Mean nearest-neighbour distance and work function in a set of films with (10-11) faces

For 7 films with (10-11) faces, the mean nearest-neighbour distance and work function were calculated with LDA using CP2K 2026.2, and the results are collected in the table below.

| crystal | crystal structure | film | mean nearest-neighbour distance (Å) | work function (eV) |
|---|---|---|---|---|
| Y(10-11) | hcp | 8.2 Å | 3.346 | 3.4 |
| Mg3Cd(10-11) | P6_3/mmc | 11.0 Å | 3.019 | 3.9 |
| Zr(10-11) | hcp | 12.1 Å | 3.020 | 4.3 |
| Te(10-11) | P3_121 | 9.5 Å | 2.907 | 4.7 |
| GeSb2Te2Se2(10-11) | R-3m | 7.1 Å | 2.655 | 4.8 |
| GeSb2Te4(10-11) | R-3m | 7.6 Å | 2.811 | 4.8 |
| B6P(10-11) | R-3m | 9.5 Å | 1.738 | 5.9 |

Crystals with a larger work function tend, on the whole, to have a smaller mean nearest-neighbour distance. Zr(10-11) and Mg3Cd(10-11) illustrate an exception: the work function of Zr(10-11) (4.3 eV) is larger than that of Mg3Cd(10-11) (3.9 eV), but the mean nearest-neighbour distance of Zr(10-11) (3.020 Å) is larger than that of Mg3Cd(10-11) (3.019 Å). Of the crystals listed, B6P(10-11) has the largest work function, at 5.9 eV, and Y(10-11) the smallest work function, at 3.4 eV.